## Computed mean nearest-neighbour distance and work function of films that contain carbon

The mean nearest-neighbour distance and work function of 8 films that contain carbon were calculated with LDA in CP2K and are gathered in the table that follows.

| crystal | crystal structure | film | mean nearest-neighbour distance (Å) | work function (eV) |
|---|---|---|---|---|
| ZrAlC2(110) | P4/mmm | 11.4 Å | 2.163 | 4.402 |
| Si2Ge2SnC(100) | Imm2 | 7.2 Å | 2.152 | 4.867 |
| Si3Ge2C(11-20) | P3m1 | 5.4 Å | 2.126 | 4.869 |
| MoC(11-20) | WC type | 7.3 Å | 2.095 | 4.678 |
| ZrTiMo2C4(010) | C2/m | 7.7 Å | 2.065 | 4.117 |
| Mo2C(010) | Pbcn | 12.1 Å | 2.063 | 4.551 |
| Ti2C(001) | Fd-3m | 6.4 Å | 2.047 | 3.953 |
| LaC2(110) | I4/mmm | 8.4 Å | 1.725 | 2.875 |

As a rule, though with exceptions, a crystal whose mean nearest-neighbour distance is larger also has a larger work function. Compare ZrAlC2(110) with Si3Ge2C(11-20). The former has the larger mean nearest-neighbour distance, 2.163 Å against 2.126 Å, but its work function is smaller, 4.402 eV against 4.869 eV. At 2.163 Å, the mean nearest-neighbour distance of ZrAlC2(110) is the largest listed, whereas that of LaC2(110), at 1.725 Å, is the smallest.